# Values of mean nearest-neighbour distance, density and minimum direct gap for crystals of space group Pm

We calculated mean nearest-neighbour distance, density and minimum direct gap for 9 crystals of space group Pm. The method was PBEsol and the program was GPAW. The results are collected in the table below. One column needs no calculation at all. The mean atomic mass comes straight from the chemical formula.

```
crystal     mean atomic mass (u)  mean nearest-neighbour distance (Å)  density (g/cm³)  minimum direct gap (eV)
Pb2TeSeO6                  71.70                                 1.93              7.4                     2.53
Zr3HfO8                    48.35                                 2.08              6.9                     4.37
CdPbS2O6                   47.97                                 1.73              5.9                     3.14
Sn4TeSeS2                  93.19                                 2.68              5.9                     0.71
Ba2SrTi3O9                 43.32                                 2.07              5.8                     2.32
In4SeS3                    79.30                                 2.54              5.6                     1.33
MgZn2CdSe4                 72.92                                 2.48              4.9                     1.23
Si7GeSn4                   62.01                                 2.43              4.2                     0.18
Si7Ge9                     53.14                                 2.39              4.1                     0.22
```

Compare the columns for density and minimum direct gap. Where the density is higher, the minimum direct gap is mostly larger too. Sn4TeSeS2 and In4SeS3 go against this tendency. Sn4TeSeS2 has the higher density of the two (5.9 g/cm³ and 5.6 g/cm³), but its minimum direct gap of 0.71 eV is smaller than that of In4SeS3, which is 1.33 eV. The highest density in this set belongs to Pb2TeSeO6, and the lowest density belongs to Si7Ge9. Their values are 7.4 g/cm³ and 4.1 g/cm³.